Here 10 zirconium-doped crystals are set out with their distance to the site's neighbours and change in volume per atom. None of these figures is measured: each was computed with PBE in GPAW 26.7.0.

| crystal | crystal structure | defect | mean distance to neighbours (Å) | change in volume (%) |
|---|---|---|---|---|
| YSc2InN4 | I-4m2 | Zr-doped, cell of 32 atoms | 2.2682 | 0.492 |
| CaBe2Ge2 | P4/nmm | Zr-doped, cell of 40 atoms | 3.0808 | -1.372 |
| TaNb3 | Fm-3m | Zr-doped, cell of 32 atoms | 2.9160 | 0.619 |
| NaCuAs | P6_3/mmc | Zr-doped, cell of 24 atoms | 3.0115 | -6.241 |
| YGa5Co | P4/mmm | Zr-doped, cell of 28 atoms | 2.9440 | -1.691 |
| TaB2 | P6/mmm | Zr-doped, +0.75% biaxial strain in the (0001) plane, cell of 24 atoms | 2.4704 | 0.721 |
| BaSrTi2O6 | P4mm | Zr-doped, cell of 30 atoms | 2.0866 | 2.142 |
| TiTaNbC3 | P3m1 | Zr-doped, cell of 24 atoms | 2.2765 | 1.188 |
| Al2O3 | R-3c | Zr-doped, cell of 40 atoms | 2.1370 | 3.369 |
| NbCo2 | cubic Laves | Zr-doped, cell of 24 atoms | 2.8654 | 1.099 |

The largest change in volume per atom in the table belongs to Zr-doped Al2O3, at 3.369 %, and the smallest to Zr-doped NaCuAs, at -6.241 %. The change in volume per atom and the distance to the site's neighbours broadly move in opposite directions: the crystals with a larger change in volume per atom are, for the most part, those with a smaller distance to the site's neighbours. Compare Zr-doped NbCo2 with Zr-doped YSc2InN4: Zr-doped NbCo2 has the larger change in volume per atom, 1.099 % as against 0.492 %, and yet its distance to the site's neighbours (2.8654 Å) is larger than that of Zr-doped YSc2InN4 (2.2682 Å).